# Computed Fermi velocity, product of resistivity and mean free path, Drude plasma energy and density of states near the Fermi level, elemental crystals

Calculations with r2SCAN in the unnamed code gave the Fermi velocity, product of resistivity and mean free path, Drude plasma energy and density of states near the Fermi level of the 11 elemental crystals in this table.

```
crystal  structure  mean Fermi velocity (×10⁵ m/s)  resistivity × mean free path (×10⁻¹⁶ Ω m²)  Drude plasma energy (eV)  DOS within 0.2 eV of the Fermi level (states/eV per atom)
Sc             hcp                           2.365                                        9.09                     3.785                                                      1.931
Lu             bcc                           2.833                                        8.90                     4.353                                                      2.063
Hf             bcc                           3.942                                        5.53                     6.413                                                      1.856
W           P6/mmm                           3.690                                        5.66                     6.529                                                      1.246
Zr             fcc                           4.940                                        6.17                     6.538                                                      1.423
Li             fcc                           8.794                                        9.57                     6.907                                                      0.457
Pt        P6_3/mmc                           3.594                                        4.65                     7.052                                                      1.645
Pt            R-3m                           3.749                                        4.44                     7.610                                                      1.712
Au          I4/mmm                          14.309                                        8.55                     9.143                                                      0.270
Re             fcc                           7.705                                        4.70                     9.591                                                      0.780
Sn             hcp                          13.529                                        6.97                    10.390                                                      0.496
```

As a tendency, the density of states near the Fermi level is lower where the Fermi velocity is higher. Hf breaks this tendency: its Fermi velocity is higher than that of W (3.942 ×10⁵ m/s against 3.690 ×10⁵ m/s), yet its density of states near the Fermi level is higher (1.856 states/eV per atom against 1.246 states/eV per atom). At 2.063 states/eV per atom, the density of states near the Fermi level of Lu is the highest. At 0.270 states/eV per atom, that of Au is the lowest.